For 13 elemental crystals, I ran LAK calculations in VASP and collected the mean nearest-neighbour distance, density and density of states near the Fermi level in the table below.

```
crystal        mean nearest-neighbour distance (Å)  density (g/cm³)  DOS within 0.2 eV of the Fermi level (states/eV per atom)
Ru (Fmm2)                                     2.61            11.79                                                       0.80
Re (fcc)                                      2.77            20.58                                                       0.74
K (bcc)                                       4.57             0.88                                                       0.68
Mo (bcc)                                      2.77             9.76                                                       0.54
Sb (Pm-3m)                                    3.17             6.37                                                       0.48
Sn (I4_1/amd)                                 3.12             6.57                                                       0.47
Si (P-62m)                                    2.57             3.44                                                       0.41
Al (bcc)                                      2.75             2.79                                                       0.38
Al (fcc)                                      2.82             2.83                                                       0.34
Si (I4_1/amd)                                 2.46             3.12                                                       0.32
Cu (P6_3/mmc)                                 2.58             8.65                                                       0.30
Sn (diamond)                                  2.91             5.18                                                       0.03
Sn (P6_3/mmc)                                 2.91             5.18                                                       0.02
```

The extremes of the mean nearest-neighbour distance are K at 4.57 Å and Si (I4_1/amd) at 2.46 Å. For this set, knowing the mean nearest-neighbour distance tells you little about the density. A close match in mean nearest-neighbour distance does not mean a close density. Re and Al (bcc) have 2.77 Å and 2.75 Å, but 20.58 g/cm³ and 2.79 g/cm³.